For 11 crystals of three elements I have put together the Fermi velocity and density of states near the Fermi level below. None of these numbers are measured. They come from PBEsol calculations run in SIESTA. The crystal structures themselves had been relaxed beforehand with a different method, PBE.

| crystal | structure | mean Fermi velocity (×10⁵ m/s) | DOS within 0.2 eV of the Fermi level (states/eV per atom) |
|---|---|---|---|
| CoRu2Mo | P-6m2 | 3.514 | 1.1 |
| ZrTiN2 | P4/mmm | 7.358 | 0.4 |
| Ti2AlCu | Pmmm | 3.035 | 1.0 |
| MnAl2Co | P4/mmm | 2.826 | 0.7 |
| CoNiCu | I4mm | 3.111 | 0.9 |
| FeNi2Rh | P3m1 | 2.073 | 1.6 |
| ZrTiCu2 | P4/mmm | 1.999 | 1.5 |
| MnInNi2 | Heusler | 4.629 | 0.7 |
| LiAl2Ni | Heusler | 9.222 | 0.3 |
| Co2PdPt | Pmmm | 2.746 | 1.3 |
| AlWN2 | P3m1 | 2.413 | 0.7 |

As a rough guide, the crystals whose Fermi velocity is higher are mostly the ones whose density of states near the Fermi level is lower. Compare CoRu2Mo with AlWN2: the Fermi velocity is 3.514 ×10⁵ m/s for CoRu2Mo and 2.413 ×10⁵ m/s for AlWN2, so CoRu2Mo has the higher Fermi velocity. Even so, its density of states near the Fermi level of 1.1 states/eV per atom is higher than the 0.7 states/eV per atom of AlWN2.